Below are 11 films that contain sulfur. Their electron affinity and minimum direct gap come from LDA calculations carried out in VASP. The structures used here had first been relaxed with r2SCAN.

```
crystal            crystal structure    film  electron affinity (eV)  minimum direct gap (eV)
KCSN(010)                       Pbcm   9.9 Å                    2.07                     4.11
Li2S(11-20)                 P6_3/mmc   5.8 Å                    2.35                     2.86
KBiS2(11-20)                    R-3m  12.3 Å                    2.89                     1.80
Zn2TeS(11-20)                    R3m   4.0 Å                    3.41                     2.55
Mg4Se3S(11-20)                 P-6m2   4.5 Å                    3.60                     2.48
Mg2Zn2SeS3(11-20)               P3m1   9.9 Å                    3.73                     2.30
Pb2TeS(11-20)                   R-3m   8.7 Å                    3.83                     1.19
ZnS(110)                 zinc blende   7.7 Å                    3.92                     2.34
HgGeS(11-20)                    P3m1   7.1 Å                    4.41                     1.20
Hg2TeS(11-20)                    R3m   8.8 Å                    4.73                     0.68
Ag2S3(100)                      Fdd2   9.0 Å                    4.95                     0.76
```

- The electron affinity ranges from 2.07 eV for KCSN(010) to 4.95 eV for Ag2S3(100).
- Comparing any two crystals, the one with the larger electron affinity usually has the smaller minimum direct gap.
- The tendency does not hold for Mg4Se3S(11-20) and KBiS2(11-20). Although Mg4Se3S(11-20) has the larger electron affinity, 3.60 eV compared with 2.89 eV, its minimum direct gap of 2.48 eV is larger than the 1.80 eV of KBiS2(11-20).